For 8 crystals of three elements, the mean nearest-neighbour distance and band gap were calculated in SIESTA 5.4.2 at the vdW-DF-cx level and are listed in the table. Unlike the other columns, the mean atomic mass needs no calculation and follows from the formula.

```
crystal	mean nearest-neighbour distance (Å)	band gap (eV)	mean atomic mass (u)
InSbTe3 (C2/m)	2.994	0.000	123.88
HgZnTe2 (P3m1)	2.748	0.000	130.29
InPt5Pb (P4/mmm)	2.812	0.000	185.35
PbSnS2 (R-3m)	2.930	0.000	97.51
W3MoS8 (P-6m2)	2.417	0.847	75.33
WMoSe4 (P-3m1)	2.552	0.878	99.28
WMoSe4 (P-6m2)	2.554	0.946	99.28
Ba2SnO4 (I4/mmm)	2.245	2.354	65.34
```

The mean nearest-neighbour distance mostly runs against the band gap. A crystal whose band gap is larger usually has a smaller mean nearest-neighbour distance. An exception appears with WMoSe4 (P-6m2), whose band gap of 0.946 eV exceeds that of W3MoS8 (0.847 eV). Its mean nearest-neighbour distance, 2.554 Å, is nevertheless larger than that of W3MoS8, 2.417 Å.